## Young's modulus, lattice parameter a, minimum optical phonon frequency and elastic constant C44 of crystals of space group I4_1/a from calculation

The table below gives the Young's modulus, lattice parameter a, minimum optical phonon frequency and elastic constant C44 for 14 crystals of space group I4_1/a. All values were obtained from PET-OMAD-S calculations carried out in UPET 0.3.1.

| crystal | Young's modulus (GPa) | a (Å) | min. optical phonon at Γ (cm⁻¹) | C44 (GPa) |
|---|---|---|---|---|
| WPbSe4 | 26.58 | 6.418 | 26.11 | 9.1 |
| WPbS4 | 33.52 | 6.181 | 32.35 | 11.7 |
| SrMoS4 | 31.36 | 6.192 | 32.65 | 14.8 |
| CaMoS4 | 39.61 | 6.082 | 37.13 | 16.4 |
| WPbO4 | 61.98 | 5.463 | 48.96 | 21.2 |
| MoPbO4 | 66.52 | 5.430 | 63.04 | 24.1 |
| BaWO4 | 64.72 | 5.620 | 58.48 | 26.1 |
| BaMoO4 | 63.34 | 5.587 | 74.23 | 26.4 |
| GeSnO4 | 144.98 | 4.826 | 113.62 | 32.7 |
| SrMoO4 | 83.96 | 5.382 | 90.12 | 32.9 |
| ZrHfO4 | 201.70 | 5.048 | 89.62 | 35.0 |
| NiAu2O4 | 143.12 | 5.464 | 104.89 | 35.5 |
| YAsO4 | 166.78 | 5.007 | 145.09 | 57.6 |
| HfGeO4 | 249.94 | 4.845 | 138.34 | 77.8 |

In general, the elastic constant C44 increases with the minimum optical phonon frequency, so that a higher minimum optical phonon frequency mostly goes along with a higher elastic constant C44. For GeSnO4 and ZrHfO4 the trend is reversed: GeSnO4 has the higher minimum optical phonon frequency of the two (113.62 cm⁻¹ against 89.62 cm⁻¹), while its elastic constant C44 is lower (32.7 GPa against 35.0 GPa). Along the series WPbO4 48.96 cm⁻¹, WPbS4 32.35 cm⁻¹, WPbSe4 26.11 cm⁻¹, in which a single element is replaced by the next member down its group, the minimum optical phonon frequency decreases at every step.